### Computed formation energy and minimum direct gap for crystals of space group Pmm2

The table below gives calculated values of the formation energy and minimum direct gap for 9 crystals of space group Pmm2. All calculations used r2SCAN as implemented in VASP 6.6.1.

| crystal | formation energy (eV/atom) | minimum direct gap (eV) |
|---|---|---|
| AlGa3SbAs3 | -0.418 | 0.8 |
| Mg3AsP | -0.726 | 1.7 |
| CaMgAsI | -1.095 | 1.8 |
| Sc3Al2InN6 | -1.465 | 1.4 |
| NbPb2BiO6 | -1.820 | 2.0 |
| Rb2TaNbO6 | -2.803 | 2.9 |
| KLaTi2O6 | -3.383 | 2.5 |
| Sr2ZrTiO6 | -3.529 | 3.3 |
| BaCaHf2O6 | -3.684 | 4.5 |

Across the table, formation energy and minimum direct gap broadly move in opposite directions. Exceptions do occur. Mg3AsP has a higher formation energy than Sc3Al2InN6 (-0.726 eV/atom against -1.465 eV/atom), yet its minimum direct gap is larger (1.7 eV against 1.4 eV). The minimum direct gap ranges from 0.8 eV for AlGa3SbAs3 to 4.5 eV for BaCaHf2O6.